### A table of maximum gap near the Fermi level and substitution energy for point defects in crystals that contain gallium

For each of 7 point defects in crystals that contain gallium, the table shows the maximum gap near the Fermi level and substitution energy. These are calculated values (PBEsol, ABINIT).

```
crystal    crystal structure                      defect  max. gap near the Fermi level (eV)  substitution energy (eV)
InGaZnO4                 R3m  Ge-doped, cell of 28 atoms                                0.95                      1.57
Ga3AsP2                 P3m1  Si-doped, cell of 24 atoms                                1.02                      1.59
Ga2TeSO                 Imm2  As-doped, cell of 30 atoms                                0.92                      1.31
ScAl2GaN4               P3m1  Mg-doped, cell of 32 atoms                                2.98                      3.05
Al3GaO6                   R3   W-doped, cell of 40 atoms                                3.55                      6.66
ScGaN2                  P3m1  Sn-doped, cell of 36 atoms                                1.72                      1.90
Sc2GaN3                 Immm   O-doped, cell of 30 atoms                                0.94                     -2.54
```

Of all entries, W-doped Al3GaO6 has the largest maximum gap near the Fermi level (3.55 eV) and As-doped Ga2TeSO the smallest maximum gap near the Fermi level (0.92 eV). Crystals with a higher substitution energy tend to have a larger maximum gap near the Fermi level as well. The tendency does not hold for As-doped Ga2TeSO and O-doped Sc2GaN3. With 1.31 eV, As-doped Ga2TeSO has a higher substitution energy than O-doped Sc2GaN3 (-2.54 eV), while its maximum gap near the Fermi level, 0.92 eV, is smaller than that of O-doped Sc2GaN3 (0.94 eV). Defect energies refer to neutral defects, with atoms exchanged with the pure elements.